### Density of states near the Fermi level, work function, surface energy and mean nearest-neighbour distance of films with (110) faces

The table lists 9 films with (110) faces with their density of states near the Fermi level, work function, surface energy and mean nearest-neighbour distance. All values were calculated with LDA in VASP 6.6.1.

| crystal | crystal structure | film | DOS within 0.2 eV of the Fermi level (states/eV per atom) | work function (eV) | surface energy (J/m²) | mean nearest-neighbour distance (Å) |
|---|---|---|---|---|---|---|
| Cu(110) | fcc | 7.5 Å | 0.32 | 4.85 | 2.079 | 2.427 |
| LuPtBi(110) | half-Heusler | 6.9 Å | 0.35 | 4.13 | 1.311 | 2.768 |
| Li(110) | fcc | 7.6 Å | 0.49 | 3.09 | 0.583 | 2.978 |
| CoOsSb4(110) | P2/m | 11.3 Å | 0.55 | 4.84 | 1.155 | 2.482 |
| InIrBi(110) | half-Heusler | 9.1 Å | 0.56 | 4.59 | 0.965 | 2.709 |
| ZrN(110) | rock salt | 4.8 Å | 0.59 | 3.44 | 3.179 | 2.198 |
| Sn(110) | fcc | 8.4 Å | 0.64 | 4.30 | 0.536 | 3.121 |
| Cr3Te(110) | Fm-3m | 8.3 Å | 1.08 | 4.32 | 1.295 | 2.264 |
| HfTi2(110) | C2/m | 8.6 Å | 1.40 | 3.67 | 2.217 | 2.732 |

Crystals with a higher surface energy tend to have a smaller mean nearest-neighbour distance. The rule is not strict. HfTi2(110) is an exception. Its surface energy is higher than that of Cr3Te(110) (2.217 J/m² against 1.295 J/m²). Yet its mean nearest-neighbour distance is larger: 2.732 Å against 2.264 Å.

The same happens with LuPtBi(110) and CoOsSb4(110). Of the two, LuPtBi(110) has the higher surface energy: 1.311 J/m² as against 1.155 J/m². But the mean nearest-neighbour distance of LuPtBi(110) is larger than that of CoOsSb4(110), at 2.768 Å as against 2.482 Å. Sn(110) has the largest mean nearest-neighbour distance in the table, at 3.121 Å. ZrN(110) has the smallest mean nearest-neighbour distance, at 2.198 Å.